Results for crystals of two elements: basal-plane Drude plasma energy and maximum zone-centre phonon frequency without LO shift

All values in the table were calculated with PBEsol using VASP. They cover the basal-plane Drude plasma energy and maximum zone-centre phonon frequency without LO shift of 8 crystals of two elements.

```
crystal  structure  basal-plane Drude plasma energy (eV)  max. phonon at Γ, no LO shift (cm⁻¹)
CuIr          P3m1                                   6.3                                   252
RhO2        rutile                                   3.9                                   742
LaGa2     I4_1/amd                                   3.9                                   241
CoRh          P3m1                                   6.6                                   295
SrPd5       P6/mmm                                   4.3                                   252
TaAs2       I4/mmm                                   8.3                                   219
LaGe2     I4_1/amd                                   4.1                                   218
Cu2W        P6/mmm                                   3.9                                   271
```

The maximum zone-centre phonon frequency without LO shift does not follow the basal-plane Drude plasma energy in any clear way.